Using the unnamed code, r2SCAN+rVV10 calculations were carried out for 7 crystals of four elements. The table holds their calculated density, minimum direct gap and volume per atom. No calculation was needed for the mean atomic mass, which followed from the formula.

| crystal | structure | density (g/cm³) | minimum direct gap (eV) | mean atomic mass (u) | volume per atom (Å³) |
|---|---|---|---|---|---|
| ZrHf2Pb3O9 | Pmm2 | 9.428 | 3.03 | 81 | 14.3 |
| PtSn2Se3S3 | Cm | 6.087 | 1.45 | 85 | 23.2 |
| Na2TaNbO6 | R-3 | 5.890 | 2.88 | 42 | 11.7 |
| ScGe2SbSe5 | P3m1 | 5.457 | 0.75 | 79 | 23.9 |
| MgTiGe2O5 | P3m1 | 3.901 | 0.51 | 33 | 14.1 |
| HfTi2GeO8 | Pm | 3.835 | 3.93 | 40 | 17.1 |
| RbKAl2H8 | Cmmm | 2.181 | 3.12 | 16 | 11.8 |

The highest density in the table belonged to ZrHf2Pb3O9 (9.428 g/cm³), the lowest to RbKAl2H8 (2.181 g/cm³). A higher mean atomic mass tended to go with a higher density. Against this, PtSn2Se3S3 had a higher mean atomic mass than ZrHf2Pb3O9 (85 u and 81 u), while its density was lower (6.087 g/cm³ and 9.428 g/cm³). Although its atoms were heavier on average, PtSn2Se3S3 had the lower density of the two. This followed from its larger volume per atom (23.2 Å³ for PtSn2Se3S3, 14.3 Å³ for ZrHf2Pb3O9), since density is mean atomic mass over volume per atom.